Below are 10 crystals that contain gallium, each with its longitudinal speed of sound, shear modulus and static permittivity as calculated with PBE in the unnamed plane-wave code.

```
crystal,structure,longitudinal speed of sound (km/s),shear modulus (GPa),static relative permittivity
Sc4GaN5,R-3m,8.68,120,55
GaN,wurtzite,7.26,104,11
ScAl3Ga2N6,P3m1,8.37,88,10
ScGa2N3,Cm,7.06,69,12
Sc3Ga2InN6,R3,6.73,56,14
GaP,zinc blende,6.02,51,13
Sc2GaN3,P3m1,7.05,50,14
Al3GaS6,R3,6.95,46,19
RbGaF4,I-4m2,2.65,6,6
CsGaF4,I-4m2,2.23,4,7
```

Crystals with a higher longitudinal speed of sound mostly have a higher shear modulus too. Compare Sc2GaN3 and Sc3Ga2InN6. The longitudinal speed of sound of Sc2GaN3 is higher, 7.05 km/s against 6.73 km/s, but its shear modulus is lower: 50 GPa against 56 GPa. The longitudinal speed of sound ranges from 2.23 km/s for CsGaF4 up to 8.68 km/s for Sc4GaN5. If we group by whether the crystals contain nitrogen, the 6 that do average 7.52 km/s in longitudinal speed of sound, and the others 4.46 km/s.